Calculated outward shift of the neighbours and defect formation energy of point defects in crystals that contain tellurium

The following table contains calculated values of the outward shift of the neighbours and defect formation energy for 12 point defects in crystals that contain tellurium. The calculations were carried out in VASP 6.6.1 with rev-vdW-DF2.

```json
[
  {"crystal": "WTe2", "crystal structure": "P6_3/mmc", "defect": "W-on-Te antisite, +2.4% biaxial strain in the (0001) plane, cell of 24 atoms", "mean outward shift of neighbours (Å)": -0.293, "defect formation energy (eV)": 4.4},
  {"crystal": "WMo3Te8", "crystal structure": "Pmm2", "defect": "Mo vacancy (site 2 of 3), cell of 23 atoms", "mean outward shift of neighbours (Å)": -0.074, "defect formation energy (eV)": 3.0},
  {"crystal": "HfWTe2S2", "crystal structure": "P-6m2", "defect": "Hf vacancy, cell of 23 atoms", "mean outward shift of neighbours (Å)": -0.058, "defect formation energy (eV)": 6.0},
  {"crystal": "HfTeSe", "crystal structure": "P3m1", "defect": "Se-on-Te antisite, cell of 27 atoms", "mean outward shift of neighbours (Å)": -0.033, "defect formation energy (eV)": -0.8},
  {"crystal": "WMoTe2S2", "crystal structure": "P3m1", "defect": "Mo-on-W antisite, cell of 24 atoms", "mean outward shift of neighbours (Å)": 0.000, "defect formation energy (eV)": -0.5},
  {"crystal": "GeSb2Te2Se2", "crystal structure": "R3m", "defect": "Sb-on-Se antisite (next to 3 Ge), cell of 28 atoms", "mean outward shift of neighbours (Å)": 0.034, "defect formation energy (eV)": 0.7},
  {"crystal": "Mo2Te2SeS", "crystal structure": "P3m1", "defect": "Se vacancy (site 1 of 2), cell of 35 atoms", "mean outward shift of neighbours (Å)": 0.046, "defect formation energy (eV)": 3.3},
  {"crystal": "W2TeSe2S", "crystal structure": "P3m1", "defect": "Se-on-W antisite (next to 3 S and 3 Se), cell of 24 atoms", "mean outward shift of neighbours (Å)": 0.099, "defect formation energy (eV)": 4.7},
  {"crystal": "Ge2As2Te5", "crystal structure": "P-3m1", "defect": "Te-on-As antisite, cell of 36 atoms", "mean outward shift of neighbours (Å)": 0.136, "defect formation energy (eV)": 0.6},
  {"crystal": "NbWTeSe3", "crystal structure": "P3m1", "defect": "Te-on-Nb antisite, cell of 24 atoms", "mean outward shift of neighbours (Å)": 0.180, "defect formation energy (eV)": 4.2},
  {"crystal": "WMoTe3Se", "crystal structure": "Cm", "defect": "Se-on-W antisite (next to 3 Se and 3 Te), cell of 24 atoms", "mean outward shift of neighbours (Å)": 0.211, "defect formation energy (eV)": 2.7},
  {"crystal": "MoTeSe", "crystal structure": "P3m1", "defect": "Se vacancy (site 1 of 4), cell of 35 atoms", "mean outward shift of neighbours (Å)": 0.213, "defect formation energy (eV)": 3.2}
]
```

In this set, the outward shift of the neighbours is largest for the Se vacancy in MoTeSe and smallest for the W-on-Te antisite in WTe2, with values of 0.213 Å and −0.293 Å. In this set of crystals, the defect formation energy shows no clear dependence on the outward shift of the neighbours. Averaged over the 7 crystals that contain selenium, the outward shift of the neighbours is 0.107 Å, and averaged over the others, −0.058 Å. For the defect energies, neutral defects were assumed, and atoms were taken as exchanged with the pure elements.